## Computed defect formation energy, density of states near the Fermi level and outward shift of the neighbours of point defects in crystals that contain lithium

Below are the defect formation energy, density of states near the Fermi level and outward shift of the neighbours of 7 point defects in crystals that contain lithium. All values come from PBE calculations run in GPAW.

<table>
<tr><th>crystal</th><th>crystal structure</th><th>defect</th><th>defect formation energy (eV)</th><th>DOS within 0.4 eV of the Fermi level (states/eV per atom)</th><th>mean outward shift of neighbours (Å)</th></tr>
<tr><td>Li2ZnSi3</td><td>P3m1</td><td>Li-on-Si antisite (next to 3 Li and 4 Si), cell of 24 atoms</td><td>0.3</td><td>0.229</td><td>-0.148</td></tr>
<tr><td>SrLi4</td><td>P6_3/mmc</td><td>Li vacancy (next to 12 Li), cell of 29 atoms</td><td>0.3</td><td>0.641</td><td>-0.080</td></tr>
<tr><td>Li</td><td>bcc</td><td>Li vacancy, cell of 31 atoms</td><td>0.5</td><td>0.483</td><td>-0.168</td></tr>
<tr><td>Li2Zn</td><td>R3m</td><td>Li vacancy (site 2 of 2), cell of 26 atoms</td><td>0.6</td><td>0.390</td><td>-0.030</td></tr>
<tr><td>Li3In</td><td>I4/mmm</td><td>Li vacancy (site 2 of 2), cell of 31 atoms</td><td>0.9</td><td>0.406</td><td>-0.046</td></tr>
<tr><td>LiGeB4</td><td>Pmmm</td><td>B vacancy (site 1 of 2), cell of 23 atoms</td><td>1.2</td><td>0.202</td><td>0.276</td></tr>
<tr><td>LiBe2</td><td>cubic Laves</td><td>Be vacancy, cell of 47 atoms</td><td>1.3</td><td>0.271</td><td>0.026</td></tr>
</table>

The largest and smallest values of outward shift of the neighbours are found for the B vacancy in LiGeB4 (0.276 Å) and the Li vacancy in Li (-0.168 Å) respectively. Crystals with a larger outward shift of the neighbours tend to have a higher defect formation energy as well, though not without exception. The tendency does not hold for the Li vacancy in SrLi4 and the Li vacancy in Li. Although the Li vacancy in SrLi4 has a larger outward shift of the neighbours (-0.080 Å against -0.168 Å), its defect formation energy is lower (0.3 eV against 0.5 eV). Defect energies are given for neutral defects, with atoms exchanged with the pure elements.